Computed minimum optical phonon frequency, formation energy and shear modulus for crystals that contain selenium

Listed below are the minimum optical phonon frequency, formation energy and shear modulus of 13 crystals that contain selenium, as calculated with SevenNet-l3i5+D3(BJ) in SevenNet.

```json
[
  {"crystal": "Mg3Cd3Se2S4", "structure": "Cm", "min. optical phonon at Γ (cm⁻¹)": 48, "formation energy (eV/atom)": -1.01, "shear modulus (GPa)": 35.0},
  {"crystal": "MnBi2Te2Se2", "structure": "R-3m", "min. optical phonon at Γ (cm⁻¹)": 31, "formation energy (eV/atom)": -0.33, "shear modulus (GPa)": 17.7},
  {"crystal": "Zn2Al2Se5", "structure": "P-3m1", "min. optical phonon at Γ (cm⁻¹)": -74, "formation energy (eV/atom)": -0.66, "shear modulus (GPa)": 17.4},
  {"crystal": "Al2Cd2Se5", "structure": "P-3m1", "min. optical phonon at Γ (cm⁻¹)": 35, "formation energy (eV/atom)": -0.65, "shear modulus (GPa)": 17.2},
  {"crystal": "HfSn2Se5S", "structure": "Cm", "min. optical phonon at Γ (cm⁻¹)": 40, "formation energy (eV/atom)": -0.73, "shear modulus (GPa)": 17.1},
  {"crystal": "BiSb3Te2Se4", "structure": "Pm", "min. optical phonon at Γ (cm⁻¹)": 37, "formation energy (eV/atom)": -0.24, "shear modulus (GPa)": 16.7},
  {"crystal": "Sn4Se5S3", "structure": "Cm", "min. optical phonon at Γ (cm⁻¹)": 25, "formation energy (eV/atom)": -0.43, "shear modulus (GPa)": 16.3},
  {"crystal": "Mg7HgSe2S6", "structure": "Cm", "min. optical phonon at Γ (cm⁻¹)": 27, "formation energy (eV/atom)": -1.27, "shear modulus (GPa)": 15.9},
  {"crystal": "Bi5SbTe5Se4", "structure": "Cm", "min. optical phonon at Γ (cm⁻¹)": 30, "formation energy (eV/atom)": -0.29, "shear modulus (GPa)": 15.5},
  {"crystal": "Ga6TeSe5", "structure": "Cm", "min. optical phonon at Γ (cm⁻¹)": 44, "formation energy (eV/atom)": -0.51, "shear modulus (GPa)": 13.4},
  {"crystal": "Cd7HgSe2S6", "structure": "Cm", "min. optical phonon at Γ (cm⁻¹)": 20, "formation energy (eV/atom)": -0.59, "shear modulus (GPa)": 12.2},
  {"crystal": "In4TeSeS2", "structure": "Cm", "min. optical phonon at Γ (cm⁻¹)": 33, "formation energy (eV/atom)": -0.49, "shear modulus (GPa)": 11.1},
  {"crystal": "Na3AsSe3", "structure": "R3c", "min. optical phonon at Γ (cm⁻¹)": 53, "formation energy (eV/atom)": -0.83, "shear modulus (GPa)": 10.2}
]
```

Values of the minimum optical phonon frequency range from -74 cm⁻¹ for Zn2Al2Se5 to 53 cm⁻¹ for Na3AsSe3. When the crystals are compared by formation energy, no consistent pattern in the minimum optical phonon frequency emerges. The crystals Zn2Al2Se5 and Al2Cd2Se5 have nearly the same formation energy (-0.66 eV/atom and -0.65 eV/atom) but clearly different minimum optical phonon frequencies (-74 cm⁻¹ and 35 cm⁻¹). In the table, negative phonon frequencies denote imaginary frequencies, which indicate that the structure is not stable in this form.